**Energy above the bulk, mean nearest-neighbour distance and layer spacing in sheets that contain scandium**

This table covers 9 sheets that contain scandium. It shows energy above the bulk, mean nearest-neighbour distance and layer spacing. Each value is a PET-MAD-S 1.6+D3(BJ) result from UPET.

```
crystal            form  energy above the bulk (J/m²)  mean nearest-neighbour distance (Å)  layer spacing (Å)
ScBi2SbTe6     2 layers                         0.346                                 2.97            10.3869
LaScTe3        2 layers                         0.272                                 2.89            10.3757
ScSb3Te4Se2    2 layers                         0.365                                 2.81            10.1197
ScBiSb2Te3Se3  2 layers                         0.339                                 2.81            10.0514
ScSbTe2Se      3 layers                         0.470                                 2.84            10.0510
ScInSe3        2 layers                         0.439                                 2.58             9.7214
ScAgP2S6       2 layers                         0.332                                 2.16             6.4480
ScAuSeS        3 layers                         0.425                                 2.48             6.2959
ScCl3          2 layers                         0.192                                 2.49             5.8808
```

- Of all the crystals here, ScBi2SbTe6 has the largest layer spacing. Its value is 10.3869 Å. The smallest layer spacing is that of ScCl3, 5.8808 Å.
- In most cases, the mean nearest-neighbour distance is larger when the layer spacing is larger. This is a tendency, not a law.
- ScAgP2S6 goes against this. Its layer spacing is larger than that of ScCl3, 6.4480 Å against 5.8808 Å. Yet its mean nearest-neighbour distance is smaller: 2.16 Å against 2.49 Å.
- The 5 crystals that contain tellurium have a mean layer spacing of 10.1969 Å. The others average 7.0865 Å.